The table below lists the band gap, work function, mean nearest-neighbour distance and surface energy of 17 films with (100) faces that contain phosphorus, which we calculate with r2SCAN in VASP 6.6.1.

| crystal | crystal structure | film | band gap (eV) | work function (eV) | mean nearest-neighbour distance (Å) | surface energy (J/m²) |
|---|---|---|---|---|---|---|
| TaAsP(100) | C2/m | 16.1 Å | 0.0 | 4.856 | 2.5447 | 1.7 |
| GaRu2P(100) | P2_1 | 14.1 Å | 0.0 | 4.638 | 2.3281 | 2.1 |
| CrP2(100) | C2/m | 10.6 Å | 0.0 | 4.684 | 2.3028 | 1.5 |
| In3AsP2(100) | I4/mmm | 5.9 Å | 0.0 | 4.748 | 2.7131 | 0.8 |
| P3N5(100) | Imm2 | 6.5 Å | 0.0 | 6.767 | 1.6197 | 3.8 |
| CoP(100) | Pnma | 5.0 Å | 0.0 | 5.255 | 2.1631 | 2.3 |
| NbAsP(100) | C2/m | 4.0 Å | 0.0 | 4.330 | 2.3225 | 1.9 |
| ZrNiP2(100) | P4/nmm | 3.6 Å | 0.0 | 4.493 | 2.2886 | 1.5 |
| B3P2N(100) | Imm2 | 4.5 Å | 0.0 | 5.816 | 1.6570 | 1.5 |
| SrPd2P2(100) | I4/mmm | 8.4 Å | 0.0 | 3.711 | 2.4813 | 0.9 |
| NbP2(100) | C2/m | 3.9 Å | 0.0 | 4.204 | 2.2976 | 2.1 |
| LuCoCuP2(100) | I-4m2 | 5.6 Å | 0.0 | 4.331 | 2.3425 | 1.6 |
| ZrCuSiP(100) | P4/nmm | 3.6 Å | 0.0 | 4.749 | 2.3714 | 1.6 |
| NiSi2P3(100) | Imm2 | 3.5 Å | 0.0 | 5.356 | 2.2140 | 0.8 |
| PdP2(100) | C2/c | 11.8 Å | 0.0 | 5.198 | 2.2412 | 1.1 |
| K2PbPCl(100) | Cmmm | 6.5 Å | 0.0 | 2.465 | 2.9831 | 0.1 |
| KNi2Sb2P2(100) | Immm | 12.6 Å | 0.0 | 3.844 | 2.4244 | 0.8 |

Of all crystals in the table, K2PbPCl(100) has the largest mean nearest-neighbour distance (2.9831 Å) and P3N5(100) the smallest (1.6197 Å). Most crystals that have a larger work function show a smaller mean nearest-neighbour distance. The tendency does not hold for TaAsP(100) and NbP2(100). With 4.856 eV against 4.204 eV, TaAsP(100) has the larger work function, yet its mean nearest-neighbour distance (2.5447 Å) is larger than that of NbP2(100) (2.2976 Å).